## Comparing sheets that contain indium by mean nearest-neighbour distance, band gap, layer spacing and interlayer binding energy

For each of 7 sheets that contain indium, the table gives the mean nearest-neighbour distance, band gap, layer spacing and interlayer binding energy, computed with PBE+D3(BJ) using the GPAW 26.7.0 code.

<table>
<tr><th>crystal</th><th>form</th><th>mean nearest-neighbour distance (Å)</th><th>band gap (eV)</th><th>layer spacing (Å)</th><th>binding energy of the two layers (J/m²)</th></tr>
<tr><td>In2Te3</td><td>parallel, Te over In</td><td>2.9270</td><td>0.00</td><td>9.7322</td><td>0.358</td></tr>
<tr><td>In2SeS</td><td>parallel, Se over S</td><td>2.5926</td><td>1.32</td><td>8.9365</td><td>0.184</td></tr>
<tr><td>ScInTe2S</td><td>parallel, S over In</td><td>2.7499</td><td>0.19</td><td>9.4796</td><td>0.352</td></tr>
<tr><td>GaInS2</td><td>parallel, S over S</td><td>2.4464</td><td>1.63</td><td>8.5929</td><td>0.185</td></tr>
<tr><td>AlInO3</td><td>turned 180°, O over O</td><td>1.9805</td><td>0.00</td><td>7.9838</td><td>0.244</td></tr>
<tr><td>InTe</td><td>turned 180°, Te over Te</td><td>2.8147</td><td>1.27</td><td>9.6378</td><td>0.176</td></tr>
<tr><td>InSe</td><td>parallel, Se over a hollow</td><td>2.6559</td><td>1.08</td><td>8.3317</td><td>0.300</td></tr>
</table>

A larger band gap tends to go with a lower interlayer binding energy in this table. One pair that breaks the pattern is GaInS2 and InTe. Although GaInS2 has a larger band gap (1.63 eV, compared with 1.27 eV for InTe), its interlayer binding energy is higher (0.185 J/m², compared with 0.176 J/m²).